The following table summarises the transverse speed of sound and heat capacity at 300 K of 10 crystals of four elements, each calculated with PBEsol as implemented in VASP.

\begin{tabular}{lrr}
\hline
crystal & transverse speed of sound (km/s) & isobaric heat capacity at 300 K (J/(K·mol of atoms)) \\
\hline
Zr2TaC2N (P-3m1) & 4.50 & 19.2 \\
ZrHfNi4Si4 (Cmmm) & 3.39 & 22.3 \\
Li4Zn3CdAs4 (P-43m) & 2.85 & 23.3 \\
Sc4NiPd3Sb4 (P-43m) & 2.79 & 23.9 \\
TaNb3Ru4Sb4 (P-43m) & 2.72 & 23.5 \\
YSc3Pt4Sb4 (P-43m) & 2.46 & 24.0 \\
CaMgCdSb2 (P3m1) & 2.25 & 24.4 \\
ZnCdSeS (P3m1) & 2.03 & 23.5 \\
SnPbTeSe (R3m) & 1.99 & 25.5 \\
CdHgSeS (P3m1) & 1.50 & 23.8 \\
\hline
\end{tabular}

Looking down the table, one sees that the transverse speed of sound mostly runs opposite to the heat capacity at 300 K: crystals with a higher heat capacity at 300 K usually have a lower transverse speed of sound. A comparison of CaMgCdSb2 with CdHgSeS runs against this tendency: CaMgCdSb2 has a higher heat capacity at 300 K (24.4 J/(K·mol of atoms) against 23.8 J/(K·mol of atoms)), and yet its transverse speed of sound, 2.25 km/s, is higher than the 1.50 km/s of CdHgSeS. The heat capacity at 300 K hardly distinguishes Sc4NiPd3Sb4 (23.9 J/(K·mol of atoms)) from CdHgSeS (23.8 J/(K·mol of atoms)), but the transverse speed of sound does: 2.79 km/s against 1.50 km/s. Among the crystals in the table, Zr2TaC2N has the highest transverse speed of sound (4.50 km/s) and CdHgSeS has the lowest transverse speed of sound (1.50 km/s).